# Table of surface energy and mean nearest-neighbour distance for films that contain germanium

We calculated surface energy and mean nearest-neighbour distance for 12 films that contain germanium. The method was SevenNet-0+D3(BJ). The program was SevenNet. The results are listed below.

```
crystal,crystal structure,film,surface energy (J/m²),mean nearest-neighbour distance (Å)
TiGeO4(010),Cmmm,6.4 Å,0.9,1.854
SiGe2Pb3C6(10-10),P31m,15.6 Å,0.8,2.026
HfGeO4(100),Cmmm,9.8 Å,1.3,1.915
GeO2(100),rutile,6.6 Å,1.2,1.864
ZrGeO4(010),Cmmm,6.8 Å,1.1,1.920
Al2SiGeO7(010),Cm,11.8 Å,1.9,1.720
LiGeBO4(100),I-4,9.0 Å,1.6,1.578
Ca4SiGe(101),P4/mmm,4.1 Å,0.6,3.060
SiGeN2O(100),P2_1,14.5 Å,1.8,1.692
Mg6SiGe2(100),Immm,4.5 Å,1.0,2.699
Si3GeO8(100),Cmmm,9.1 Å,1.6,1.756
GeSnO4(001),P2_1/c,7.7 Å,1.6,1.895
```

The mean nearest-neighbour distance ranges from 1.578 Å for LiGeBO4(100) to 3.060 Å for Ca4SiGe(101). The mean nearest-neighbour distances mostly run against the surface energies. A crystal with a higher surface energy usually has a smaller mean nearest-neighbour distance. HfGeO4(100) and TiGeO4(010) run against this tendency. The surface energy of HfGeO4(100) is higher, at 1.3 J/m² against 0.9 J/m². Yet its mean nearest-neighbour distance is larger, at 1.915 Å against 1.854 Å.